### Calculated change in volume per atom, gap between filled and empty levels and maximum atomic spin moment for point defects in crystals that contain zirconium

This table gathers calculated change in volume per atom, gap between filled and empty levels and maximum atomic spin moment for 8 point defects in crystals that contain zirconium. The calculations were done in the unnamed plane-wave code with PBEsol.

```
crystal,crystal structure,defect,change in volume (%),gap between filled and empty levels (eV),max. spin moment of an atom (μB)
ZrSiO4,I4_1/a,"In-doped, cell of 60 atoms",2.366,0.000,0.073
ZrHfTi2O8,Pm,"La-doped, cell of 48 atoms",0.262,0.211,0.401
ZrO2,P2_1/c,6.25% Ru,-0.418,0.164,1.177
Zr3Ti2Pb5O15,Cm,"Al-doped, cell of 25 atoms",-0.635,0.422,0.092
ZrGeO4,P4/nbm,"In-doped, cell of 24 atoms",4.050,0.000,0.093
BaZrO3,cubic perovskite,"As-doped, cell of 40 atoms",3.174,0.141,0.388
ZrHfO4,P-4m2,12.5% Bi,1.598,0.088,0.122
Ba2ZrO4,I4/mmm,"V-doped, cell of 35 atoms",-2.410,0.367,0.754
```

Crystals with a larger gap between filled and empty levels mostly have a smaller change in volume per atom. La-doped ZrHfTi2O8 and ZrO2 with 6.25% Ru go against this. Although La-doped ZrHfTi2O8 has the larger gap between filled and empty levels of the two, 0.211 eV against 0.164 eV, its change in volume per atom is larger, 0.262 % against −0.418 %.